**Band gap, ionisation energy and electron affinity of films with (001) faces**

The table lists band gap, ionisation energy and electron affinity for 9 films with (001) faces. All values were calculated with LDA in SIESTA 5.4.2. Before these calculations, all structures had been relaxed with PBEsol.

\begin{tabular}{lrrrrr}
\hline
crystal & crystal structure & film & band gap (eV) & ionisation energy (eV) & electron affinity (eV) \\
\hline
SiGe(001) & Pmma & 16.6 Å, H-capped & 0.8 & 4.6 & 3.875 \\
MgZnO2(001) & I4\_1/amd & 10.6 Å & 1.6 & 4.9 & 3.225 \\
Ta3N5(001) & Cmcm & 5.1 Å & 0.6 & 5.3 & 4.630 \\
SnO2(001) & Pbcn & 7.9 Å & 0.5 & 7.4 & 6.894 \\
Ba2ZnO3(001) & C2/c & 18.7 Å & 2.5 & 3.8 & 1.284 \\
WPbS4(001) & I4\_1/a & 7.8 Å & 0.8 & 6.1 & 5.223 \\
PbTe(001) & rock salt & 16.1 Å & 0.8 & 4.7 & 3.959 \\
MgGeO3(001) & C2/m & 18.7 Å & 2.4 & 6.6 & 4.197 \\
HfSO(001) & P2\_13 & 5.6 Å & 2.5 & 5.8 & 3.324 \\
\hline
\end{tabular}

Mostly, the electron affinity is larger in crystals whose ionisation energy is higher. The tendency does not always hold. For MgZnO2(001), the ionisation energy is higher than for SiGe(001) (4.9 eV against 4.6 eV), and still its electron affinity is smaller (3.225 eV against 3.875 eV). Also against the tendency: HfSO(001) has a higher ionisation energy than PbTe(001) (5.8 eV and 4.7 eV), while its electron affinity is smaller (3.324 eV and 3.959 eV).